The table gives elastic constant C11 and transverse speed of sound for 10 crystals of space group P3m1, calculated with PBE in Quantum ESPRESSO. The mean atomic mass comes from the formula, not from the calculations.

```
crystal    mean atomic mass (u)  C11 (GPa)  transverse speed of sound (km/s)
ZnSiN2                       30     301.58                              4.42
YAlO3                        33     253.27                              3.11
GaInN2                       53     233.68                              3.30
GaIn2P3                      65     114.51                              2.83
ZnCdSeS                      72      75.04                              2.03
ZnCd3SeS3                    72      78.49                              1.99
GaIn2As3                     87      91.14                              2.29
AlGa2Sb3                     89      86.01                              2.39
Zn4Te3Se                     90      77.83                              2.05
GaIn2Sb3                    111      68.13                              1.95
```

As a rule, though with exceptions, a crystal with a higher elastic constant C11 here also has a higher transverse speed of sound. YAlO3 goes against this. Its elastic constant C11 is higher than that of GaInN2 (253.27 GPa against 233.68 GPa), yet its transverse speed of sound is lower (3.11 km/s against 3.30 km/s).

ZnSiN2 has the highest elastic constant C11 in the table, at 301.58 GPa, and GaIn2Sb3 the lowest, at 68.13 GPa. Taking the 3 crystals that contain selenium, the elastic constant C11 averages 77.12 GPa, against 164.05 GPa for the remainder.